Volume per atom and Young's modulus for a set of crystals that contain hydrogen

The volume per atom and Young's modulus of 7 crystals that contain hydrogen were computed with CP2K 2026.2, using rev-vdW-DF2, and are shown in the following table.

```
crystal  structure  volume per atom (Å³)  Young's modulus (GPa)
LuH2      fluorite                 10.26                  158.5
Na4HF3       Pm-3m                 12.65                   70.8
Na2HF       P4/mmm                 12.86                   64.0
LaH2      fluorite                 14.96                   87.9
KH       rock salt                 22.31                   28.1
RbH      rock salt                 26.68                   23.1
CsH      rock salt                 32.11                   18.6
```

There is a tendency for the volume per atom to be smaller when the Young's modulus is higher. Compare LaH2 with Na4HF3. The Young's modulus of LaH2 is higher (87.9 GPa against 70.8 GPa), while its volume per atom is larger (14.96 Å³ against 12.65 Å³), contrary to the tendency. The highest Young's modulus in the table belongs to LuH2, at 158.5 GPa. The lowest belongs to CsH, at 18.6 GPa.